Entries: 19 crystals that contain tungsten. Columns: formation energy, transverse speed of sound and elastic constant C12, as calculated with SevenNet-0 in SevenNet.

```
crystal    structure  formation energy (eV/atom)  transverse speed of sound (km/s)  C12 (GPa)
TiTaW2         F-43m                       -0.25                              1.43      213.5
Ta5RuW4       P4/mmm                       -0.23                              1.56      226.5
NbW2          I4/mmm                       -0.17                              1.60      250.3
Nb4WMo5       P4/mmm                       -0.18                              1.74      206.6
Ta3Cr2WC6         P3                        0.04                              1.79      231.0
RhW          WC type                       -0.22                              1.80      292.4
Hf3Ta2WN6        P-6                       -1.08                              2.13      195.1
AlCo2W        P4/mmm                       -0.21                              2.18      204.6
HfWN            P3m1                       -0.76                              2.23      190.6
WSiGe           I4mm                       -0.20                              2.25      147.0
HfWC            P3m1                       -0.45                              2.29      174.8
WSiC2          P-4m2                        0.22                              2.31      124.1
NbWC          P4/nmm                       -0.39                              2.55      255.2
VW2N3          P-6m2                       -0.52                              2.68      264.0
TiWN            P3m1                       -0.92                              3.03      172.8
Al2WMo5        P-4m2                       -0.25                              3.09      162.4
WMo3N4         P-6m2                       -0.39                              3.16      314.1
W2MoC3         P-6m2                       -0.09                              3.24      294.9
VWC2           P-6m2                       -0.27                              3.29      240.8
```

The transverse speed of sound and the elastic constant C12 show no clear relation in this table. The elastic constant C12 ranges from 124.1 GPa for WSiC2 to 314.1 GPa for WMo3N4.